This table contains 11 point defects in crystals that contain bismuth together with their defect formation energy and density of states near the Fermi level, each calculated with r2SCAN as implemented in VASP.

| crystal | crystal structure | defect | defect formation energy (eV) | DOS within 0.4 eV of the Fermi level (states/eV per atom) |
|---|---|---|---|---|
| Bi2TeO2 | I4/mmm | Te interstitial, cell of 26 atoms | 3.8 | 0.0 |
| Ba3FeBi2O9 | P-3m1 | O vacancy (next to 1 Fe), cell of 29 atoms | 1.5 | 0.1 |
| Y2BiO2 | I4/mmm | Y interstitial, cell of 26 atoms | 3.7 | 0.2 |
| Ga2InBi2Sb | P3m1 | Bi vacancy (next to 3 Ga and 1 In), cell of 23 atoms | 2.4 | 0.2 |
| RuBi6O12 | R-3 | Bi vacancy, cell of 37 atoms | 4.8 | 0.2 |
| La2BiTe | I4_1/amd | Bi-on-Te antisite, cell of 32 atoms | 1.0 | 0.5 |
| IrBiO4 | C2/c | Ir-on-Bi antisite, cell of 36 atoms | 3.1 | 0.5 |
| Pd9Sn2Bi | P4/mmm | Sn-on-Pd antisite (site 3 of 4), cell of 24 atoms | 1.9 | 0.5 |
| NiBi | NiAs type | H interstitial, cell of 33 atoms | 0.5 | 0.6 |
| La3Pt3Bi4 | I-43d | Pt-on-Bi antisite, cell of 40 atoms | 0.8 | 0.7 |
| Nb6BiSb | Pm-3 | Nb-on-Bi antisite, cell of 32 atoms | 0.2 | 0.7 |

Crystals with a higher defect formation energy tend to have a lower density of states near the Fermi level, although not without exception. Although the defect formation energy of the Ir-on-Bi antisite in IrBiO4 (3.1 eV) is higher than that of the O vacancy in Ba3FeBi2O9 (1.5 eV), the density of states near the Fermi level of the Ir-on-Bi antisite in IrBiO4 (0.5 states/eV per atom) is higher than that of the O vacancy in Ba3FeBi2O9 (0.1 states/eV per atom).

The Bi vacancy in RuBi6O12 has the highest defect formation energy of all entries, 4.8 eV, while the Nb-on-Bi antisite in Nb6BiSb has the lowest defect formation energy, 0.2 eV. The 5 crystals that contain oxygen have a mean defect formation energy of 3.4 eV, compared with 1.1 eV for the others. The pure elements serve as the reference for exchanged atoms, and all defects are neutral.